**Computed maximum atomic spin moment, gap between filled and empty levels and distance to the site's neighbours for silicon-doped crystals that contain nitrogen**

Below are calculated values for 8 silicon-doped crystals that contain nitrogen. The table gives the maximum atomic spin moment, gap between filled and empty levels and distance to the site's neighbours, computed with PBEsol in the unnamed plane-wave code.

| crystal | crystal structure | defect | max. spin moment of an atom (μB) | gap between filled and empty levels (eV) | mean distance to neighbours (Å) |
|---|---|---|---|---|---|
| NaNO3 | R-3c | Si-doped, cell of 30 atoms | 0.171 | 0.0 | 1.571 |
| ZrZnN2 | P3m1 | Si-doped, cell of 36 atoms | 0.240 | 0.2 | 2.501 |
| MgScGaSnN4 | Pm | Si-doped, cell of 32 atoms | 0.203 | 0.4 | 2.505 |
| ZnGeN2 | Pna2_1 | Si-doped, cell of 32 atoms | 0.228 | 0.3 | 2.256 |
| YN | P6_3/mmc | Si-doped, cell of 48 atoms | 0.274 | 0.1 | 2.616 |
| AlGa7N8 | Cm | Si-doped, cell of 48 atoms | 0.158 | 0.1 | 2.250 |
| Ca2NCl | R-3m | Si-doped, cell of 28 atoms | 0.309 | 0.0 | 2.737 |
| YScInN3 | I4mm | Si-doped, cell of 30 atoms | 0.235 | 0.0 | 2.587 |

In this table, the maximum atomic spin moment and the gap between filled and empty levels show no clear relation.